Calculated Young's modulus, transverse speed of sound and elastic constant C12 of crystals that contain tin

The table covers 13 crystals that contain tin. Each row gives the Young's modulus, transverse speed of sound and elastic constant C12 as calculated with PET-MAD-S 1.6 in UPET 0.3.1.

```
crystal             Young's modulus (GPa)  transverse speed of sound (km/s)  C12 (GPa)
Si2GeSnC2 (P3m1)                   192.25                             3.995         68
Si6SnC (R3m)                       141.06                             4.116         59
InCuSn2P4 (I-4)                     84.97                             2.623         54
Cu3AuSn4 (P-3m1)                    76.56                             1.769         77
CdSnSeS (P4/mmm)                    71.63                             2.146         58
SnPb3SeS3 (Pm-3m)                   68.54                             1.944         18
ZnCdSnPbAs4 (I-4)                   65.29                             2.035         43
CdSn3S4 (R-3m)                      61.44                             2.094         46
SnF2 (fluorite)                     59.67                             2.018         65
Ag2AuSn (P-3m1)                     52.52                             1.286         73
GeSnPb2 (R3m)                       41.75                             1.488         30
GeSn6Pb9 (R3m)                      37.59                             1.399         28
Ag2HgSnSe4 (I-42m)                  28.50                             1.276         43
```

There is a tendency for the Young's modulus to be higher where the transverse speed of sound is higher. CdSn3S4 has a higher transverse speed of sound than Cu3AuSn4 (2.094 km/s vs. 1.769 km/s), yet the Young's modulus of CdSn3S4 is lower: 61.44 GPa vs. 76.56 GPa. Si2GeSnC2 has the highest Young's modulus in the table at 192.25 GPa, and Ag2HgSnSe4 the lowest Young's modulus at 28.50 GPa.